Below you'll find 9 crystals of space group Cmce with their density and volume per atom. These are calculated values. The method was PBEsol, run in VASP 6.6.1.

<table>
<tr><th>crystal</th><th>density (g/cm³)</th><th>volume per atom (Å³)</th></tr>
<tr><td>Rb</td><td>1.6</td><td>88.61</td></tr>
<tr><td>K</td><td>0.9</td><td>73.41</td></tr>
<tr><td>Al</td><td>2.2</td><td>20.00</td></tr>
<tr><td>Si</td><td>2.8</td><td>16.55</td></tr>
<tr><td>Cl</td><td>2.2</td><td>27.00</td></tr>
<tr><td>Ni</td><td>8.6</td><td>11.33</td></tr>
<tr><td>F</td><td>2.1</td><td>15.36</td></tr>
<tr><td>Na</td><td>1.1</td><td>35.89</td></tr>
<tr><td>Rh</td><td>11.5</td><td>14.86</td></tr>
</table>

Volume per atom and density mostly move in opposite directions. Where the volume per atom is larger, the density is usually lower. Compare Al with F. Al has the larger volume per atom of the two, 20.00 Å³ against 15.36 Å³. Its density is still higher, 2.2 g/cm³ against 2.1 g/cm³. Al has the larger volume per atom. It still comes out denser than F. That is because its atoms are heavier on average: 27.0 u for Al, 19.0 u for F. With density being mean atomic mass over volume per atom, the mass difference carries it.